For 17 crystals of space group Cmmm, the longitudinal speed of sound and Young's modulus were calculated with PBEsol in VASP. The results are listed in the table below.

| crystal | longitudinal speed of sound (km/s) | Young's modulus (GPa) |
|---|---|---|
| W3MoSi8 | 7.389 | 461 |
| Ti8CN3 | 8.849 | 325 |
| YSc2InN4 | 7.718 | 296 |
| NbMo3 | 6.337 | 288 |
| Ir3RuO8 | 6.411 | 278 |
| SiGe2PbO8 | 7.104 | 276 |
| ScHfCo4Si4 | 6.747 | 267 |
| TaNbAl6 | 7.004 | 261 |
| SiSn2PbO8 | 6.562 | 234 |
| WSi | 5.329 | 228 |
| TiNbMo2 | 5.883 | 186 |
| Al4Ni3Pt | 5.833 | 186 |
| TiNbGe2 | 5.567 | 165 |
| SrCaCu4Si4 | 6.000 | 153 |
| AuPd3 | 4.299 | 135 |
| NbAg | 4.698 | 125 |
| TiTa | 4.403 | 118 |

The Young's modulus is highest for W3MoSi8 (461 GPa) and lowest for TiTa (118 GPa). Sorted by longitudinal speed of sound, the crystals fall roughly into the same order by Young's modulus. A higher longitudinal speed of sound usually comes with a higher Young's modulus. The tendency does not hold for TaNbAl6 and NbMo3. The longitudinal speed of sound of TaNbAl6, 7.004 km/s, is higher than that of NbMo3, 6.337 km/s, but its Young's modulus, 261 GPa, is lower than the 288 GPa of NbMo3. A further case is given by SrCaCu4Si4, whose longitudinal speed of sound is 6.000 km/s and thus higher than that of WSi (5.329 km/s). Its Young's modulus, however, is lower: 153 GPa for SrCaCu4Si4 against 228 GPa for WSi.